Computed shear modulus, basal-plane thermal expansion coefficient at 300 K, c-axis lattice thermal conductivity at 300 K and heat capacity at 300 K for crystals of space group R-3m

The table we put together listed the shear modulus, basal-plane thermal expansion coefficient at 300 K, c-axis lattice thermal conductivity at 300 K and heat capacity at 300 K of 9 crystals of space group R-3m, all calculated with PBEsol in Quantum ESPRESSO.

| crystal | shear modulus (GPa) | basal-plane thermal expansion coefficient at 300 K (×10⁻⁶/K) | c-axis lattice thermal conductivity at 300 K (W/(m K)) | isobaric heat capacity at 300 K (J/(K·mol of atoms)) |
|---|---|---|---|---|
| Ca2PBr | 23.68 | 16.98 | 1.48 | 24 |
| RbTlO2 | 29.60 | 13.73 | 2.91 | 23 |
| RbYS2 | 28.83 | 11.92 | 3.03 | 24 |
| CdGeN2 | 82.65 | 10.63 | 4.80 | 21 |
| KYO2 | 54.42 | 9.67 | 4.26 | 22 |
| AlCuO2 | 83.18 | 9.18 | 71.91 | 18 |
| GaAlN2 | 179.95 | 8.82 | 17.71 | 18 |
| NaCoO2 | 94.13 | 6.83 | 13.08 | 19 |
| CuScO2 | 47.10 | 5.58 | 15.10 | 20 |

Crystals whose shear modulus was higher usually had a heat capacity at 300 K that was lower, with some exceptions. An exception we marked was CdGeN2. Its shear modulus of 82.65 GPa was higher than the 47.10 GPa of CuScO2, but its heat capacity at 300 K of 21 J/(K·mol of atoms) came out higher than the 20 J/(K·mol of atoms) of CuScO2.